The Grüneisen parameter, volume per atom and density below were calculated for 18 crystals that contain tin with PBEsol, using VASP.

```
crystal              Grüneisen parameter at 300 K  volume per atom (Å³)  density (g/cm³)
Ge3SnO8 (Immm)                              1.220                  10.1             6.34
SrSnB2O6 (R-3)                              0.570                  11.9             4.51
Cr3Sn (Pm-3n)                               1.863                  13.2             8.61
ZnPt6Sn (Fm-3m)                             2.747                  15.3            18.35
LiAgPtSn (F-43m)                            2.183                  16.3            10.89
Li2AuSn (F-43m)                             1.756                  16.7             8.21
Nb6IrSn (Pm-3)                              1.804                  17.3            10.39
SnSiO4 (I-4)                                0.102                  17.9             3.26
Zr3TiNi4Sn4 (P-43m)                         1.568                  18.2             7.83
RhSn (NiAs type)                            1.332                  18.8             9.80
Si7Sn (R3m)                                 0.443                  21.6             3.03
Mg4GeSn (P4/mmm)                            1.417                  23.4             3.41
NaSn (P4/mmm)                               1.829                  25.3             4.66
Sr6SnPbO2 (Fm-3m)                           1.511                  26.7             5.49
SrSn2As2 (R-3m)                             1.228                  27.1             5.81
HfSnS4 (I-4)                                0.453                  27.7             4.26
SnTe (R3m)                                  1.994                  31.1             6.57
Cs2HgSnTe4 (I-42m)                          1.264                  38.1             5.97
```

The largest Grüneisen parameter belongs to ZnPt6Sn (2.747), the smallest to SnSiO4 (0.102). A larger Grüneisen parameter tends to go with a higher density. NaSn and RhSn break the pattern. The Grüneisen parameter of NaSn is larger (1.829 against 1.332), but its density is lower (4.66 g/cm³ against 9.80 g/cm³). Mean Grüneisen parameter: 0.851 for the 4 crystals that contain oxygen, 1.563 for the rest.

Some of these crystals exist only on paper, and calculations like these do not show which can be made.